**A table of defect formation energy, outward shift of the neighbours and maximum shift of a host atom for point defects in crystals that contain carbon**

This table gives calculated values of defect formation energy, outward shift of the neighbours and maximum shift of a host atom for 8 point defects in crystals that contain carbon. The calculations were done with PET-MAD-S 1.6 in UPET 0.3.1.

```
crystal  crystal structure                                                                 defect  defect formation energy (eV)  mean outward shift of neighbours (Å)  max. shift of a host atom (Å)
TaC              rock salt                                            C vacancy, cell of 31 atoms                        -0.802                                 0.026                           0.03
Ti2CN               P4/mmm                     Ti vacancy (next to 4 C and 2 N), cell of 31 atoms                         6.569                                 0.035                           0.05
WC                 WC type  W vacancy, +0.5% biaxial strain in the (0001) plane, cell of 35 atoms                         4.863                                 0.052                           0.10
Zr6CN5               P-3m1                             Zr vacancy (site 2 of 3), cell of 35 atoms                         3.145                                 0.132                           0.15
Al2Mo3C             P4_132                                           Al vacancy, cell of 23 atoms                         1.341                                -0.022                           0.41
Si7C                  Amm2                                            C vacancy, cell of 31 atoms                         1.468                                 0.149                           0.45
Si5Ge2C                 Pm                             Si vacancy (site 3 of 5), cell of 31 atoms                         2.028                                 0.233                           0.63
SiC                     Cm                             Si vacancy (site 6 of 6), cell of 23 atoms                         4.599                                 0.337                           0.77
```

Of the crystals in the table, the Si vacancy in SiC has the largest outward shift of the neighbours, at 0.337 Å, and the Al vacancy in Al2Mo3C has the smallest, at -0.022 Å. The maximum shift of a host atom and the outward shift of the neighbours tend to rise together in this table, although not without exception. Compare the Al vacancy in Al2Mo3C with the Ti vacancy in Ti2CN. Although the Al vacancy in Al2Mo3C has the larger maximum shift of a host atom of the two (0.41 Å and 0.05 Å), its outward shift of the neighbours of -0.022 Å is smaller than the 0.035 Å of the Ti vacancy in Ti2CN. The mean outward shift of the neighbours is 0.240 Å for the 3 crystals that contain silicon, and 0.045 Å for those that do not. All defects here are neutral. Their energies refer to atoms exchanged with the pure elements.